Listed: maximum gap near the Fermi level and maximum shift of a host atom of 12 point defects in crystals that contain germanium. All values were calculated with r2SCAN in VASP.

```
crystal,crystal structure,defect,max. gap near the Fermi level (eV),max. shift of a host atom (Å)
Si9Ge,R3m,"Ge-on-Si antisite (site 2 of 9), cell of 30 atoms",0.714,0.035
Si7Ge,Cm,"Ge-on-Si antisite (site 7 of 7), cell of 32 atoms",0.531,0.039
SiGe4,C2/m,"Ge-on-Si antisite, cell of 30 atoms",0.629,0.040
SiGe7,P-4m2,"Si interstitial, cell of 33 atoms",0.280,0.172
InCuGeSe4,I-4,"Cu-on-In antisite, cell of 35 atoms",1.048,0.234
GeSnO4,Pnc2,"O vacancy (next to 1 Ge and 2 Sn), cell of 23 atoms",1.766,0.377
MgGeCS,Pmm2,"S-on-Ge antisite, cell of 32 atoms",0.748,0.405
TiGeO4,P-42_1m,"O interstitial, cell of 25 atoms",2.459,0.476
Si3Ge3N8,R3,"Si interstitial, cell of 29 atoms",2.023,0.659
ZrTi2GeO8,Cm,"Ti interstitial, cell of 37 atoms",1.794,0.664
Ge3SnSe3S,R3m,"Sn vacancy, cell of 31 atoms",0.740,0.737
Zn2Si2GeO8,C2/m,"O vacancy (site 2 of 4), cell of 25 atoms",3.454,0.848
```

A larger maximum shift of a host atom tends to go with a larger maximum gap near the Fermi level, though not in every case. The Si interstitial in SiGe7 and the Ge-on-Si antisite in Si9Ge run against this. The Si interstitial in SiGe7 has the larger maximum shift of a host atom (0.172 Å against 0.035 Å), but its maximum gap near the Fermi level, 0.280 eV, is smaller than the 0.714 eV of the Ge-on-Si antisite in Si9Ge.

A further exception is found for the Sn vacancy in Ge3SnSe3S and the O vacancy in GeSnO4: the Sn vacancy in Ge3SnSe3S has the larger maximum shift of a host atom (0.737 Å against 0.377 Å), yet its maximum gap near the Fermi level is smaller than that of the O vacancy in GeSnO4 (0.740 eV against 1.766 eV). Split by whether they contain oxygen, the crystals give mean maximum shifts of a host atom of 0.591 Å (4 crystals) and 0.290 Å (the rest).